### Crystals that contain tin: elastic constant C12, minimum direct gap, Debye temperature and volume per atom

Below are 15 crystals that contain tin. For each, the table gives elastic constant C12, minimum direct gap, Debye temperature and volume per atom as calculated with PBEsol in the unnamed code.

| crystal | structure | C12 (GPa) | minimum direct gap (eV) | elastic Debye temperature (K) | volume per atom (Å³) |
|---|---|---|---|---|---|
| SnSiO4 | F-43m | 103 | 2.97 | 349.95 | 22.4 |
| Li2BeSnS4 | I-4 | 30 | 2.49 | 339.59 | 19.4 |
| HfGe2SnO8 | I-4 | 177 | 2.39 | 481.87 | 10.3 |
| HfSnO3 | cubic perovskite | 91 | 1.69 | 442.37 | 13.8 |
| HfSnS4 | I-4 | 2 | 1.63 | 136.85 | 27.8 |
| SrTi2SnO6 | P4/mmm | 116 | 1.61 | 627.66 | 11.8 |
| Si13Sn | R3 | 51 | 1.29 | 546.86 | 20.9 |
| ZrSn2N4 | R3m | 133 | 0.99 | 487.25 | 13.3 |
| ThPtSn | half-Heusler | 80 | 0.78 | 222.68 | 25.5 |
| PtSn3SeS7 | R3m | 21 | 0.71 | 268.46 | 23.0 |
| CdSnO3 | R32 | 150 | 0.64 | 372.34 | 12.9 |
| CsSnCl3 | cubic perovskite | 10 | 0.59 | 177.81 | 33.7 |
| SrCdSn2P4 | I-4 | 48 | 0.33 | 167.54 | 27.6 |
| GeSn4Te5 | I4 | 20 | 0.29 | 217.24 | 30.2 |
| ThNiSn | half-Heusler | 48 | 0.27 | 268.75 | 22.9 |

There is a tendency here. Crystals with a higher elastic constant C12 usually have a smaller volume per atom. ThPtSn goes against this: its elastic constant C12 is higher than that of Li2BeSnS4 (80 GPa against 30 GPa), yet its volume per atom is larger (25.5 Å³ against 19.4 Å³). Split the table by whether the crystals contain oxygen. The 5 that do have a mean elastic constant C12 of 127 GPa. The others average 44 GPa.